Crystals that contain zinc: bulk modulus and Young's modulus

15 crystals that contain zinc with their bulk modulus and Young's modulus, calculated with MACE-MPA-0 in MACE.

| crystal | structure | bulk modulus (GPa) | Young's modulus (GPa) |
|---|---|---|---|
| ZnInPt6 | P4/mmm | 190 | 156.54 |
| ZnCo3PdPt3 | P4mm | 213 | 239.34 |
| Zn2GaNi3 | P4/mmm | 145 | 117.65 |
| Zn2CuO3 | Cm | 123 | 78.78 |
| ZnPdRuPb | P4mm | 110 | 75.24 |
| Zn3Ni3Sn2 | Pmm2 | 95 | 67.44 |
| ZnCu3S4 | P3m1 | 73 | 61.61 |
| ZnInCdPt | P4mm | 86 | 59.85 |
| Zn2Ni5Cu | I4/mmm | 155 | 170.74 |
| ZnCdSnO4 | Imma | 125 | 131.62 |
| Zn4TeSe2S | I-42m | 56 | 67.18 |
| MgZnHg2Se4 | Pmm2 | 44 | 41.79 |
| Mg2ZnCd3O6 | Cm | 98 | 77.91 |
| MgZnCd2S4 | P222_1 | 56 | 52.53 |
| LaZn | CsCl type | 44 | 56.32 |

ZnCo3PdPt3 has the highest Young's modulus (239.34 GPa), and MgZnHg2Se4 has the lowest Young's modulus (41.79 GPa). Mostly, a crystal with a higher bulk modulus also has a higher Young's modulus. ZnInCdPt and Zn4TeSe2S go against this. ZnInCdPt has the higher bulk modulus (86 GPa against 56 GPa) but a lower Young's modulus (59.85 GPa against 67.18 GPa). Crystals that contain platinum (3 of them) average 151.91 GPa in Young's modulus, against 83.23 GPa for the others.